Each row of the table belongs to one of 14 crystals that contain nitrogen and gives density and elastic constant C13, calculated with PET-OMat-S in UPET.

```
crystal           density (g/cm³)  C13 (GPa)
TaWN (P3m1)                16.340        263
TaVN (P3m1)                11.179        164
TaVN2 (P-6m2)              10.969        140
AlWN2 (P-3m1)              10.575        150
Ti2Ta2VN5 (I4mm)            9.575        156
HfTiVN3 (P3m1)              8.730        171
CoCu3N (R3m)                7.535        122
Nb3V2N5 (R-3m)              7.371        238
Co2IN (P3m1)                7.053         47
ScInN2 (P4/nmm)             6.338        126
Ti2VCN2 (I4mm)              5.431        145
AlGaSbN (R3m)               5.251         46
Sc3Te3N (P-62m)             5.128         20
MgGeN2 (R3m)                4.210         49
```

Of the crystals in the table, TaWN has the highest density, 16.340 g/cm³, and MgGeN2 the lowest density, 4.210 g/cm³. The elastic constant C13 and the density tend to rise together: a crystal whose elastic constant C13 is higher usually has a higher density.

Compare Nb3V2N5 with TaVN2: Nb3V2N5 has the higher elastic constant C13, 238 GPa against 140 GPa, and still its density (7.371 g/cm³) is lower than that of TaVN2 (10.969 g/cm³). The same kind of exception occurs for Ti2VCN2 against CoCu3N. With 145 GPa, Ti2VCN2 has the higher elastic constant C13 of the two (122 GPa for CoCu3N), while its density of 5.431 g/cm³ is lower than the 7.535 g/cm³ of CoCu3N. Taking the 4 crystals that contain tantalum as one group, their mean density is 12.016 g/cm³, against 6.762 g/cm³ for the rest.